Crystals of space group Ccce and their computed density, lattice parameter a and lattice parameter b

This table covers 13 crystals of space group Ccce. The columns give density, lattice parameter a and lattice parameter b, calculated with PET-OMat-S using UPET 0.3.1.

| crystal | density (g/cm³) | a (Å) | b (Å) |
|---|---|---|---|
| PtPb4 | 11.7 | 6.791 | 12.5220 |
| AuSn4 | 8.4 | 6.559 | 12.1751 |
| PdSn4 | 7.8 | 6.547 | 11.6152 |
| In4Au | 8.4 | 6.528 | 12.2066 |
| PdSb4 | 7.8 | 6.474 | 12.0405 |
| IrSn4 | 9.3 | 6.456 | 11.3802 |
| NiSn4 | 7.6 | 6.308 | 11.7167 |
| Mg4Pd | 3.0 | 6.280 | 11.4985 |
| In4Ni | 7.4 | 6.218 | 12.0442 |
| Ga4Au | 8.2 | 5.748 | 11.6071 |
| AuSi4 | 6.2 | 5.591 | 10.4689 |
| Al4Au | 5.5 | 5.530 | 11.8133 |
| Al4Co | 3.4 | 5.469 | 10.8589 |

Sorting by the density roughly sorts the crystals by the lattice parameter a as well, in the same direction. The tendency does not hold for IrSn4 and PdSn4. IrSn4 has a higher density (9.3 g/cm³ vs. 7.8 g/cm³). Its lattice parameter a is nonetheless smaller (6.456 Å vs. 6.547 Å).

PtPb4 has the largest lattice parameter a in the table, at 6.791 Å. Al4Co has the smallest, at 5.469 Å. The mean lattice parameter a is 6.468 Å among the 4 crystals that contain tin. It is 6.070 Å among the others.